For 9 point defects in crystals that contain rhenium, the maximum shift of a host atom and outward shift of the neighbours were calculated with SevenNet-l3i5. The calculations were run in SevenNet, and the results are collected in the table.

```
crystal    crystal structure                                                     defect  max. shift of a host atom (Å)  mean outward shift of neighbours (Å)
Re3MoO12              P4/mmm          Mo-on-Re antisite (site 2 of 2), cell of 32 atoms                          0.009                                 0.008
Re2W                   P-3m1  W-on-Re antisite (next to 9 Re and 3 W), cell of 24 atoms                          0.031                                 0.011
Re2C                P6_3/mmc                         C-on-Re antisite, cell of 24 atoms                          0.077                                -0.004
ReTeS                  F-43m                                S vacancy, cell of 23 atoms                          0.103                                -0.067
Li2IrReO6                 R3          Ir-on-Li antisite (site 1 of 2), cell of 40 atoms                          0.132                                -0.040
AlRe2                 I4/mmm                               Re vacancy, cell of 26 atoms                          0.153                                -0.014
NbReWS6                    –  S vacancy (next to 2 Nb and 1 W), sheet, cell of 26 atoms                          0.168                                 0.069
ReWO6                 P4/mmm         O vacancy (next to 1 Re and 1 W), cell of 31 atoms                          0.169                                 0.136
Re7B3                 P6_3mc                 Re vacancy (site 3 of 3), cell of 39 atoms                          0.255                                -0.159
```

The outward shift of the neighbours of the O vacancy in ReWO6, 0.136 Å, is the largest value in the table. At the other end, -0.159 Å is obtained for the Re vacancy in Re7B3. In this table, outward shift of the neighbours and maximum shift of a host atom do not appear to be related in any clear way. Among the listed crystals, 3 contain tungsten. Their mean outward shift of the neighbours is 0.072 Å, against -0.046 Å for the others.